Band gap and effective hole mass of crystals of four elements

All values in the table are calculated. They cover the band gap and effective hole mass of 7 crystals of four elements and come from LDA runs in GPAW 26.7.0. All structures were relaxed with r2SCAN before these calculations.

| crystal | structure | band gap (eV) | hole mass (mₑ) |
|---|---|---|---|
| YScAl2N4 | Pmmm | 0.64 | 0.4 |
| LiMg4B3N6 | Im-3m | 1.29 | 1.1 |
| Zn3HgSe2S2 | Cm | 0.48 | 0.2 |
| Pb6Te3SeS2 | Cm | 0.52 | 0.2 |
| YSc4InN6 | C2/m | 0.72 | 0.5 |
| NbCu3Se2S2 | Cmm2 | 1.42 | 0.6 |
| Ba2ZrSnO6 | P4/mmm | 2.20 | 1.2 |

Crystals with a larger effective hole mass tend to have a larger band gap as well. Compare LiMg4B3N6 and NbCu3Se2S2: 1.1 mₑ against 0.6 mₑ for the effective hole mass, but 1.29 eV against 1.42 eV for the band gap, so the band gap of LiMg4B3N6 is smaller despite its larger effective hole mass. Of the crystals listed, 3 contain selenium. Their mean effective hole mass is 0.3 mₑ, compared with 0.8 mₑ for the rest.